Crystals of space group C2 compared by band gap and effective electron mass

For 6 crystals of space group C2, band gap and effective electron mass were computed using GLLB-SC in GPAW, and the results are collected below. Relaxation of the structures was done separately, with HSE06, before the runs listed here. Unlike the other columns, the mean atomic mass needs no calculation, only the formula.

| crystal | mean atomic mass (u) | band gap (eV) | electron mass (mₑ) |
|---|---|---|---|
| Si3Ge3N8 | 29.6 | 4.883 | 0.36 |
| Hf3Si3N8 | 52.3 | 3.636 | 0.73 |
| Si3Sn3N8 | 39.5 | 2.853 | 0.28 |
| Zn3SiGe2P6 | 46.3 | 0.937 | 0.20 |
| Cd2Si2SbAs3 | 78.4 | 0.920 | 0.07 |
| Cd2Si2Sb3As | 90.1 | 0.635 | 0.05 |

- At 4.883 eV, the band gap of Si3Ge3N8 is the largest in the set, while Cd2Si2Sb3As sits at the bottom with 0.635 eV.
- A larger effective electron mass tends to come with a larger band gap in this set.
- Not every pair fits. Hf3Si3N8 has 0.73 mₑ for the effective electron mass and Si3Ge3N8 has 0.36 mₑ, but the band gap of Hf3Si3N8 (3.636 eV) is smaller than that of Si3Ge3N8 (4.883 eV).
- Splitting the table, the 3 crystals that contain nitrogen give a mean band gap of 3.791 eV, and the remaining ones 0.831 eV.